# Crystals of space group P4_12_12, with calculated lattice parameter c, shear modulus and minimum optical phonon frequency

Calculations with PBEsol in VASP gave the lattice parameter c, shear modulus and minimum optical phonon frequency of 7 crystals of space group P4_12_12, which are collected in the table.

| crystal | c (Å) | shear modulus (GPa) | min. optical phonon at Γ (cm⁻¹) |
|---|---|---|---|
| SiSe2 | 8.38 | 16 | 38 |
| LiInO2 | 6.62 | 22 | 45 |
| SiS2 | 7.91 | 21 | 58 |
| GeO2 | 7.19 | 24 | 71 |
| LiScO2 | 6.58 | 20 | 81 |
| LiAlO2 | 6.26 | 50 | 123 |
| CO2 | 5.60 | 138 | 159 |

The highest minimum optical phonon frequency in the table is that of CO2, at 159 cm⁻¹, and the lowest is that of SiSe2, at 38 cm⁻¹. A larger lattice parameter c mostly goes together with a lower minimum optical phonon frequency in this table. One departure from this concerns SiS2 and LiInO2. Although the lattice parameter c of SiS2 is larger, at 7.91 Å against 6.62 Å, its minimum optical phonon frequency is higher, at 58 cm⁻¹ against 45 cm⁻¹.